# Maximum gap near the Fermi level and change in volume per atom across point defects in crystals that contain selenium

The table covers 16 point defects in crystals that contain selenium. Each row gives the maximum gap near the Fermi level and change in volume per atom as calculated with r2SCAN in VASP.

| crystal | crystal structure | defect | max. gap near the Fermi level (eV) | change in volume (%) |
|---|---|---|---|---|
| CaSe | rock salt | Cu-doped, cell of 32 atoms | 2.4 | -0.29 |
| Ga2CdSe4 | I-4 | Zn-doped, cell of 35 atoms | 1.9 | -0.48 |
| TlBiSeS | R3m | Pt-doped, cell of 28 atoms | 0.6 | -1.75 |
| Cd3Te2Se | P31m | 25% As | 0.8 | -4.06 |
| BiSeI | Pnma | Br-doped, cell of 24 atoms | 1.9 | -0.98 |
| VAg3Se3S | R3m | Cl-doped, cell of 32 atoms | 0.6 | 2.15 |
| Ga4CdSb4Se | R3m | Te-doped, cell of 30 atoms | 0.3 | 1.47 |
| Mg2Zn2Se3S | P3m1 | N-doped, cell of 32 atoms | 2.5 | -3.10 |
| MgSe | zinc blende | 3.7% I | 3.3 | 1.11 |
| Sb4Te5Se | Cm | 12.5% Si | 0.5 | -2.38 |
| InCuSe2 | I-42d | Y-doped, cell of 32 atoms | 0.2 | 1.04 |
| Zn3TeSeS | Imm2 | In-doped, cell of 30 atoms | 0.9 | 2.54 |
| ZrSe2 | P2_1/c | 12.5% Ta | 0.3 | -0.95 |
| ZnCd3Se4 | P-43m | Hg-doped, cell of 32 atoms | 1.0 | 1.61 |
| Pb4Se3S | P4/mmm | Cl-doped, cell of 32 atoms | 0.4 | 0.32 |
| ScCuSe2 | I-42d | 25% Cd | 1.5 | 0.34 |

There is no clear trend between the change in volume per atom and the maximum gap near the Fermi level here. The extremes of the change in volume per atom are In-doped Zn3TeSeS at 2.54 % and Cd3Te2Se with 25% As at -4.06 %.